## Computed density and volume per atom for crystals of two elements

Below are 9 crystals of two elements, each with its density and volume per atom as calculated with PET-OMAD-S in UPET.

<table>
<tr><th>crystal</th><th>structure</th><th>density (g/cm³)</th><th>volume per atom (Å³)</th></tr>
<tr><td>MgTe</td><td>zinc blende</td><td>3.78</td><td>33.34</td></tr>
<tr><td>Sb2Se3</td><td>P6_1</td><td>5.30</td><td>30.11</td></tr>
<tr><td>Cu2Sn3</td><td>P-3m1</td><td>7.76</td><td>20.68</td></tr>
<tr><td>Mg2Ge</td><td>P-62m</td><td>3.40</td><td>19.77</td></tr>
<tr><td>Ge4C</td><td>C2/m</td><td>5.63</td><td>17.84</td></tr>
<tr><td>MgNb3</td><td>Pm-3n</td><td>7.09</td><td>17.75</td></tr>
<tr><td>HfC</td><td>zinc blende</td><td>10.12</td><td>15.63</td></tr>
<tr><td>Li3Au</td><td>Cu3Au type</td><td>5.90</td><td>15.34</td></tr>
<tr><td>Pt3Ge</td><td>Cu3Au type</td><td>18.26</td><td>14.95</td></tr>
</table>

The table shows a tendency for the density to decrease as the volume per atom increases. Sb2Se3 departs from this tendency: its volume per atom is larger than that of Mg2Ge (30.11 Å³ against 19.77 Å³), yet its density is higher (5.30 g/cm³ against 3.40 g/cm³).

The larger volume per atom of Sb2Se3 would on its own lower the density, but the mean atomic mass of Sb2Se3, 96.09 u, exceeds that of Mg2Ge, 40.41 u, by enough to make Sb2Se3 the denser crystal. MgTe has the largest volume per atom in the table, at 33.34 Å³, and Pt3Ge the smallest, at 14.95 Å³.